### Lattice parameter a and density in crystals of space group I4/mcm

Listed are 11 crystals of space group I4/mcm with their lattice parameter a and density, as calculated with EAM in LAMMPS 22 Jul 2025. Mean atomic masses derive from the formulas, not from the calculations.

\begin{tabular}{lrrr}
\hline
crystal & a (Å) & mean atomic mass (u) & density (g/cm³) \\
\hline
Zr2Al & 7.05 & 70 & 5.43 \\
Co2Pd & 5.69 & 75 & 9.10 \\
Co2Ag & 5.78 & 75 & 8.64 \\
Zr2Ni & 6.42 & 80 & 7.51 \\
NiMo2 & 5.89 & 84 & 9.77 \\
CoMo2 & 5.91 & 84 & 9.70 \\
CuAg2 & 6.26 & 93 & 9.68 \\
Ta2Ni & 6.14 & 140 & 15.08 \\
Ta2Co & 6.17 & 140 & 14.81 \\
CuPt2 & 5.91 & 151 & 18.34 \\
Ta2Ag & 6.44 & 157 & 14.15 \\
\hline
\end{tabular}

Lattice parameter a and mean atomic mass are not clearly related in these crystals.